## Calculated maximum atomic spin moments of crystals that contain manganese

For 7 crystals that contain manganese, the maximum atomic spin moments given in the table were obtained from r2SCAN calculations performed with VASP. Prior to these calculations, all structures were relaxed with PBE. The mean atomic mass requires no calculation, as it is fixed by the chemical formula.

| crystal | mean atomic mass (u) | max. spin moment of an atom (μB) |
|---|---|---|
| MnFeNi3Pt3 (P-4m2) | 109 | 4.0 |
| Mn2Ni (I4/mmm) | 56 | 2.9 |
| Mn3GaN (Pm-3m) | 50 | 3.0 |
| MnCd3O4 (Pm-3m) | 57 | 4.6 |
| Mn2FeNi4Pt (P4mm) | 74 | 3.7 |
| MnCoB2 (I-4m2) | 34 | 2.4 |
| MnCoNi3Pd3 (P-4m2) | 76 | 4.1 |

- A larger maximum atomic spin moment is mostly found in crystals whose mean atomic mass is also higher.
- For MnFeNi3Pt3 and MnCd3O4 the tendency does not hold. With 109 u, the mean atomic mass of MnFeNi3Pt3 is higher than the 57 u of MnCd3O4, yet its maximum atomic spin moment, 4.0 μB, is smaller than 4.6 μB.
- Of all entries, MnCd3O4 shows the largest maximum atomic spin moment, 4.6 μB, and MnCoB2 the smallest, 2.4 μB.